Films that contain nitrogen: mean nearest-neighbour distance and surface energy

Calculations with PET-OMAD-S+D3(BJ) in UPET 0.3.1 gave mean nearest-neighbour distance and surface energy for 6 films that contain nitrogen, as tabulated below.

\begin{tabular}{lrrrr}
\hline
crystal & crystal structure & film & mean nearest-neighbour distance (Å) & surface energy (J/m²) \\
\hline
Si3N4(0001) & P6\_3/m & 4.4 Å & 1.67 & 3.30 \\
YIn2N3(010) & Immm & 9.6 Å & 2.30 & 1.39 \\
ScInN2(110) & P4/mmm & 9.1 Å & 2.21 & 1.60 \\
ZnSiN2(11-20) & R3m & 7.6 Å & 1.76 & 1.65 \\
YScAlN3(11-20) & P3m1 & 8.0 Å & 2.07 & 2.88 \\
ZnGeN2(010) & P2\_1/c & 12.7 Å & 1.86 & 1.74 \\
\hline
\end{tabular}

The table shows a tendency for surface energy to be lower where mean nearest-neighbour distance is larger. The tendency does not hold for YScAlN3(11-20) and ZnSiN2(11-20). With mean nearest-neighbour distance values of 2.07 Å and 1.76 Å, the surface energy of YScAlN3(11-20) is higher: 2.88 J/m² against 1.65 J/m². At the top of the mean nearest-neighbour distance range is YIn2N3(010) with 2.30 Å. At the bottom is Si3N4(0001) with 1.67 Å.